Ionisation energy and minimum direct gap computed for a set of films that contain gallium

The table below lists the ionisation energy and minimum direct gap of 9 films that contain gallium, all calculated with HSE06 in the unnamed plane-wave code.

| crystal | crystal structure | film | ionisation energy (eV) | minimum direct gap (eV) |
|---|---|---|---|---|
| NbGaO4(010) | P2/c | 16.7 Å | 8.444 | 4.51 |
| Ga2O3(010) | Pbcn | 7.5 Å | 7.611 | 2.65 |
| SrAlGaSe4(101) | P4/nbm | 9.6 Å | 6.325 | 2.92 |
| Zn2GaNO2(100) | Cmc2_1 | 9.6 Å | 6.274 | 2.89 |
| ZnGaAgSe3(010) | Cm | 4.0 Å | 6.162 | 2.87 |
| Ga2In2Te5S(010) | Cm | 8.3 Å | 5.922 | 2.13 |
| GaAg2BS4(100) | I-4 | 5.5 Å | 5.909 | 2.69 |
| GaAlSb2(110) | I-42d | 8.7 Å | 5.095 | 1.73 |
| RbGaSbH(11-20) | P3m1 | 10.9 Å | 4.299 | 2.27 |

Of all the entries, NbGaO4(010) has the highest ionisation energy, at 8.444 eV, and RbGaSbH(11-20) has the lowest, at 4.299 eV. Crystals with a larger minimum direct gap tend to have a higher ionisation energy as well, though this is a tendency and not a strict rule. For Zn2GaNO2(100) and Ga2O3(010) the rule breaks down. The minimum direct gap is 2.89 eV for Zn2GaNO2(100) and 2.65 eV for Ga2O3(010), while the ionisation energy is 6.274 eV for Zn2GaNO2(100) and 7.611 eV for Ga2O3(010), so the ionisation energy of Zn2GaNO2(100) is lower. Ga2O3(010) and GaAg2BS4(100) have nearly the same minimum direct gap, 2.65 eV and 2.69 eV, but clearly different values of the ionisation energy, 7.611 eV and 5.909 eV.